For 12 crystals of the NiAs type, the lattice parameter c and volume per atom shown below come from calculations with PBE, run in VASP 6.6.1.

```
crystal,c (Å),volume per atom (Å³)
LaY,11.93,34.972
KI,8.69,46.523
AlRu,7.82,14.110
AlCo,7.73,12.331
NbAs,7.05,17.668
ZrSi,6.84,20.680
WP,6.47,14.578
HfP,6.42,18.445
YN,6.00,15.100
CrSb,5.86,20.450
WSb,5.20,21.837
FeTe,5.07,18.693
```

Looking at volume per atom alone, KI leads with 46.523 Å³, and AlCo trails with 12.331 Å³. No clear pattern links volume per atom and lattice parameter c among these crystals.